**Crystals of two elements, band gaps**

The table gives band gaps for 8 crystals of two elements, calculated with G0W0@PBE in ABINIT 10.8.3. The structures used here had been relaxed with PBE. Mean atomic masses come from the formulas, not from the calculations.

| crystal | structure | mean atomic mass (u) | band gap (eV) |
|---|---|---|---|
| LiBr | rock salt | 43 | 7.03 |
| LiCl | rock salt | 21 | 9.01 |
| NaI | rock salt | 75 | 5.55 |
| BSb | zinc blende | 66 | 1.20 |
| MgTe | rock salt | 76 | 1.18 |
| LiI | rock salt | 67 | 5.96 |
| CdSe | wurtzite | 96 | 1.15 |
| LiF | rock salt | 13 | 13.30 |

- Of all entries, LiF has the largest band gap (13.30 eV) and CdSe the smallest (1.15 eV).
- As a rule, though not in every case, the crystals with a larger band gap have a lower mean atomic mass.
- The tendency fails for NaI and BSb: band gap 5.55 eV against 1.20 eV, mean atomic mass 75 u against 66 u. The crystal with the larger band gap, NaI, has the higher mean atomic mass.
- For LiF 13.30 eV, LiCl 9.01 eV, LiBr 7.03 eV, LiI 5.96 eV, which differ only in one element from the same group, the band gap falls steadily.